The table below lists the distance to the site's neighbours, substitution energy and change in volume per atom of 14 point defects in crystals that contain nitrogen, all of which I calculated with PET-OMat-S in UPET.

```json
[
  {"crystal": "InN", "crystal structure": "wurtzite", "defect": "Hf-doped, cell of 36 atoms", "mean distance to neighbours (Å)": 2.079, "substitution energy (eV)": -3.667, "change in volume (%)": -0.143},
  {"crystal": "AlAsN2O", "crystal structure": "Cc", "defect": "Hg-doped, cell of 30 atoms", "mean distance to neighbours (Å)": 2.242, "substitution energy (eV)": 7.113, "change in volume (%)": 3.486},
  {"crystal": "Si3N4", "crystal structure": "I-43d", "defect": "Ga-doped, cell of 28 atoms", "mean distance to neighbours (Å)": 1.923, "substitution energy (eV)": 2.671, "change in volume (%)": 2.410},
  {"crystal": "Zr2HfN3", "crystal structure": "P-3m1", "defect": "Sn-doped, cell of 24 atoms", "mean distance to neighbours (Å)": 2.418, "substitution energy (eV)": 6.082, "change in volume (%)": 2.847},
  {"crystal": "Cu3N", "crystal structure": "ReO3 type", "defect": "Mg-doped, cell of 32 atoms", "mean distance to neighbours (Å)": 1.990, "substitution energy (eV)": -0.694, "change in volume (%)": 1.119},
  {"crystal": "ZrHfN2", "crystal structure": "P-1", "defect": "P-doped, cell of 32 atoms", "mean distance to neighbours (Å)": 2.451, "substitution energy (eV)": 3.077, "change in volume (%)": 3.393},
  {"crystal": "Al3GaIn2N6", "crystal structure": "P3m1", "defect": "Hg-doped, cell of 36 atoms", "mean distance to neighbours (Å)": 2.289, "substitution energy (eV)": 5.635, "change in volume (%)": 2.942},
  {"crystal": "ZrTi2N3", "crystal structure": "P-3m1", "defect": "Nb-doped, cell of 24 atoms", "mean distance to neighbours (Å)": 2.211, "substitution energy (eV)": 1.523, "change in volume (%)": 1.134},
  {"crystal": "TaWMoN3", "crystal structure": "R3", "defect": "Pb-doped, +0.75% biaxial strain in the (0001) plane, cell of 24 atoms", "mean distance to neighbours (Å)": 2.459, "substitution energy (eV)": 4.310, "change in volume (%)": 3.051},
  {"crystal": "Sn3N4", "crystal structure": "P6_3/m", "defect": "Ga-doped, cell of 28 atoms", "mean distance to neighbours (Å)": 1.953, "substitution energy (eV)": 0.008, "change in volume (%)": -1.753},
  {"crystal": "TaNbN2", "crystal structure": "P-6", "defect": "H-doped, cell of 36 atoms", "mean distance to neighbours (Å)": 2.157, "substitution energy (eV)": 2.574, "change in volume (%)": -0.383},
  {"crystal": "Sc2InN3", "crystal structure": "P-3m1", "defect": "Ti-doped, cell of 36 atoms", "mean distance to neighbours (Å)": 2.170, "substitution energy (eV)": 0.640, "change in volume (%)": -0.886},
  {"crystal": "HfTaCN", "crystal structure": "Cm", "defect": "Bi-doped, cell of 24 atoms", "mean distance to neighbours (Å)": 2.444, "substitution energy (eV)": 7.303, "change in volume (%)": 3.279},
  {"crystal": "TiN", "crystal structure": "rock salt", "defect": "Ni-doped, cell of 32 atoms", "mean distance to neighbours (Å)": 2.138, "substitution energy (eV)": 4.669, "change in volume (%)": -0.349}
]
```

I found the largest distance to the site's neighbours for Pb-doped TaWMoN3, at 2.459 Å, while the smallest belongs to Ga-doped Si3N4, at 1.923 Å. In general I found that a larger change in volume per atom goes together with a larger distance to the site's neighbours, but not in every case.

For Ga-doped Si3N4 and Ti-doped Sc2InN3, the relation is reversed. The change in volume per atom of Ga-doped Si3N4 is larger (2.410 % against -0.886 %), but its distance to the site's neighbours is smaller (1.923 Å against 2.170 Å). Likewise, Hg-doped AlAsN2O has a larger change in volume per atom than Pb-doped TaWMoN3 (3.486 % and 3.051 %), while the distance to the site's neighbours I calculated for Hg-doped AlAsN2O, 2.242 Å, is smaller than the 2.459 Å I got for Pb-doped TaWMoN3.

Here the defects carry no charge, and their energies assume that atoms are exchanged with the pure elements.